Summary of minimum direct gaps across crystals of space group P3m1

For 11 crystals of space group P3m1, the table lists minimum direct gaps. These are calculated values, obtained with HSE06 in VASP 6.6.1. For the geometries, I used structures that had been relaxed with PBEsol beforehand. I worked out the mean atomic mass from each formula, so it isn't a product of the calculations.

```
crystal      minimum direct gap (eV)  mean atomic mass (u)
Cd5HgTe4Se2                      0.7                119.25
MgCd3Te2Se2                      1.2                 96.83
Ge2SnSe3                         0.4                 83.48
SrZnCdAs2                        1.0                 83.05
Mg3TeSe2                         2.6                 59.74
Ga2InN3                          1.6                 49.38
Al6As5P                          2.8                 47.29
YAlInN3                          3.1                 45.45
ScAl2InN4                        2.7                 33.72
ZrSiGe2O8                        5.1                 32.71
YAl3N4                           3.8                 28.23
```

Of all the crystals here, ZrSiGe2O8 has the largest minimum direct gap (5.1 eV) and Ge2SnSe3 the smallest (0.4 eV). The table suggests that the mean atomic mass tends to be lower in crystals whose minimum direct gap is larger, at least as a rule. Cd5HgTe4Se2 has a larger minimum direct gap than Ge2SnSe3 (0.7 eV against 0.4 eV), but its mean atomic mass, 119.25 u, is higher than that of Ge2SnSe3, 83.48 u. The mean minimum direct gap is 1.0 eV for the 3 crystals that contain cadmium and 2.8 eV for all the others.